### Calculated density of states near the Fermi level and defect formation energy of point defects in crystals that contain hafnium

The values in the table come from PBE calculations in Quantum ESPRESSO and give the density of states near the Fermi level and defect formation energy of 11 point defects in crystals that contain hafnium.

| crystal | crystal structure | defect | DOS within 0.4 eV of the Fermi level (states/eV per atom) | defect formation energy (eV) |
|---|---|---|---|---|
| YZr2Hf | P3m1 | Hf interstitial, cell of 49 atoms | 1.1 | 2.69 |
| HfVO4 | Cmmm | O vacancy (next to 2 Hf and 1 V), cell of 23 atoms | 0.5 | 4.91 |
| HfTiB2 | P2_1/m | B interstitial, cell of 33 atoms | 0.5 | 0.85 |
| Mg14HfSn | Amm2 | O interstitial, cell of 33 atoms | 0.5 | −4.26 |
| BaHfCCl | R3m | C vacancy, cell of 27 atoms | 0.4 | 2.69 |
| Zr2Hf3N5 | C2/m | N vacancy (next to 3 Hf and 3 Zr), cell of 29 atoms | 0.3 | 3.20 |
| HfTi2MoC4 | P2/m | Hf-on-Mo antisite, cell of 32 atoms | 0.3 | −1.58 |
| ZrHf3CN3 | R3m | Zr-on-Hf antisite (site 3 of 3), cell of 32 atoms | 0.3 | 0.06 |
| Zr5HfN6 | P-6m2 | Zr vacancy (site 1 of 3), cell of 35 atoms | 0.3 | 3.94 |
| Hf5CN4 | I4/m | H interstitial, cell of 31 atoms | 0.3 | 1.55 |
| HfTaNbC3 | I4mm | Nb vacancy, cell of 29 atoms | 0.3 | 4.87 |

Across the table, the density of states near the Fermi level gives no clear indication of the defect formation energy. The defect formation energy is highest for the O vacancy in HfVO4, at 4.91 eV, and lowest for the O interstitial in Mg14HfSn, at −4.26 eV. Defect energies refer to neutral defects, with atoms exchanged with the pure elements.